For this sheet I ran r2SCAN calculations in the unnamed code on 7 crystals of space group R32. The table gives the resulting bulk modulus and effective electron mass.

| crystal | bulk modulus (GPa) | electron mass (mₑ) |
|---|---|---|
| YTlO3 | 140.5 | 0.293 |
| CdSnO3 | 161.3 | 0.192 |
| YInO3 | 161.4 | 0.348 |
| LiTa2AgO6 | 164.4 | 0.631 |
| YGaO3 | 179.6 | 0.385 |
| YAlO3 | 187.7 | 0.555 |
| ScAlO3 | 218.7 | 2.015 |

Among these crystals, the bulk modulus of ScAlO3 is highest, at 218.7 GPa, while that of YTlO3 is lowest, at 140.5 GPa. In most cases, the crystal with the higher bulk modulus also has the larger effective electron mass. The tendency does not hold for CdSnO3 and YTlO3: although the bulk modulus of CdSnO3 (161.3 GPa) is higher than that of YTlO3 (140.5 GPa), the effective electron mass of CdSnO3 (0.192 mₑ) is smaller than that of YTlO3 (0.293 mₑ). In the series YAlO3 187.7 GPa, YGaO3 179.6 GPa, YInO3 161.4 GPa, YTlO3 140.5 GPa, one element moves down its group and the bulk modulus decreases every time.